### Data set: maximum atomic spin moment and formation energy of crystals that contain lithium

The data set covers 11 crystals that contain lithium. Their maximum atomic spin moment and formation energy are computed values, from PBE calculations run in CP2K. Please note that the mean atomic mass is fixed by the formula alone and is not one of the calculated quantities.

```
crystal     structure  max. spin moment of an atom (μB)  mean atomic mass (u)  formation energy (eV/atom)
LiAl3Ni12      P4/mmm                               0.5                 49.51                      -0.299
Li4MoO4          I4/m                               0.5                 20.86                      -1.882
Li2CoNiO4       P-3m1                               0.9                 24.44                      -1.357
Li2VO3             Cc                               1.1                 18.80                      -2.284
Li2CrO3            Cc                               2.2                 18.98                      -2.056
CaLi3MnP3         R-3                               2.3                 26.09                      -0.657
CaLi3MnAs3        R-3                               2.7                 42.58                      -0.583
Li2MnZnO4       P-6m2                               3.1                 24.77                      -1.655
LiCrSeS           R3m                               3.3                 42.49                      -0.975
LiFePO4           I-4                               3.7                 22.54                      -1.906
LiMn2CuO4         P-1                               4.0                 30.54                      -1.502
```

The 4 crystals that contain manganese have a mean maximum atomic spin moment of 3.0 μB. For the remaining entries the mean is 1.7 μB. Sorting by maximum atomic spin moment does not bring the values of mean atomic mass into any recognisable order.